The gap between filled and empty levels, maximum shift of a host atom and outward shift of the neighbours were calculated for 8 point defects in crystals that contain strontium. The method is PBEsol. The program is VASP 6.6.1.

<table>
<tr><th>crystal</th><th>crystal structure</th><th>defect</th><th>gap between filled and empty levels (eV)</th><th>max. shift of a host atom (Å)</th><th>mean outward shift of neighbours (Å)</th></tr>
<tr><td>BaSrO2</td><td>C2/m</td><td>Sr-on-Ba antisite, −3.6% biaxial strain in the (11-20) plane, cell of 36 atoms</td><td>2.27</td><td>0.10</td><td>-0.089</td></tr>
<tr><td>SrSb2O6</td><td>P-31m</td><td>O vacancy, cell of 26 atoms</td><td>1.64</td><td>0.17</td><td>-0.062</td></tr>
<tr><td>Sr2SnS4</td><td>Ama2</td><td>Sr vacancy (7-fold site), cell of 27 atoms</td><td>1.57</td><td>1.52</td><td>0.019</td></tr>
<tr><td>SrCaAsI</td><td>Pmm2</td><td>Sr vacancy, cell of 31 atoms</td><td>0.69</td><td>2.03</td><td>-0.923</td></tr>
<tr><td>SrAgAs</td><td>P6_3/mmc</td><td>As-on-Ag antisite, cell of 24 atoms</td><td>0.07</td><td>0.11</td><td>0.109</td></tr>
<tr><td>SrTiO3</td><td>cubic perovskite</td><td>Sr-on-Ti antisite, cell of 40 atoms</td><td>0.00</td><td>0.16</td><td>0.162</td></tr>
<tr><td>SrO</td><td>rock salt</td><td>O vacancy, cell of 31 atoms</td><td>0.00</td><td>0.06</td><td>0.062</td></tr>
<tr><td>BaSrCl4</td><td>P4/mmm</td><td>Ba vacancy, cell of 23 atoms</td><td>0.00</td><td>0.05</td><td>0.039</td></tr>
</table>

The gap between filled and empty levels and the outward shift of the neighbours tend to move in opposite directions. A larger gap between filled and empty levels mostly goes with a smaller outward shift of the neighbours. The O vacancy in SrSb2O6 is an exception. Its gap between filled and empty levels is larger than that of the Sr vacancy in SrCaAsI (1.64 eV against 0.69 eV). But its outward shift of the neighbours is larger: -0.062 Å against -0.923 Å. A further exception is the As-on-Ag antisite in SrAgAs compared with the Ba vacancy in BaSrCl4. The gap between filled and empty levels of the As-on-Ag antisite in SrAgAs is larger, 0.07 eV compared with 0.00 eV. Yet its outward shift of the neighbours, 0.109 Å, is larger than the 0.039 Å of the Ba vacancy in BaSrCl4.